### Crystals that contain dysprosium and their computed net spin moment per atom outside the frozen 4f shells and volume per atom

We calculated net spin moment per atom outside the frozen 4f shells and volume per atom for 16 crystals that contain dysprosium. The method was PBE+U, and the program was VASP 6.6.1. The formula of each crystal fixes its mean atomic mass. The calculations play no part in it.

| crystal | structure | net moment per atom, without frozen 4f (μB) | mean atomic mass (u) | volume per atom (Å³) |
|---|---|---|---|---|
| DyCrO3 | Pnma | 0.000 | 52.5 | 11.36 |
| EuDyRh2As4 | Immm | 0.000 | 102.5 | 20.05 |
| DyCo3O6 | Cmmm | 0.000 | 43.5 | 11.20 |
| DyTmV2O6 | Pmc2_1 | 0.000 | 52.9 | 11.50 |
| Gd2Dy2B5 | Pbam | 0.001 | 77.1 | 18.70 |
| Dy2V2O7 | Fd-3m | 0.182 | 49.0 | 11.75 |
| Dy2Cr2O7 | I4_1/a | 0.364 | 49.2 | 11.54 |
| DyZn3Cr4O12 | Im-3 | 0.450 | 37.9 | 10.24 |
| Sr3DyMn2O8 | Amm2 | 0.500 | 47.4 | 13.26 |
| RbDyCoO3 | C2/m | 0.500 | 59.1 | 15.68 |
| BaDyMn2O6 | Cmmm | 0.700 | 50.6 | 11.96 |
| Gd3Dy10Cu7Rh4 | R3m | 0.931 | 123.1 | 22.94 |
| EuDy2S4 | Pnma | 1.000 | 86.5 | 24.52 |
| DyMn4Co3O12 | Im-3 | 1.100 | 37.6 | 10.24 |
| Gd2DyNi7C2 | P6_3/mmc | 1.213 | 76.0 | 13.33 |
| Eu3Dy2Rh3 | P6_3/mcm | 2.686 | 136.2 | 25.60 |

The 3 crystals that contain europium have a mean volume per atom of 23.39 Å³. The others average 13.36 Å³. Crystals with a higher mean atomic mass mostly have a larger volume per atom as well. DyCrO3 and Sr3DyMn2O8 go against the tendency. The mean atomic mass is higher for DyCrO3, at 52.5 u against 47.4 u. Its volume per atom is still smaller, at 11.36 Å³ against 13.26 Å³.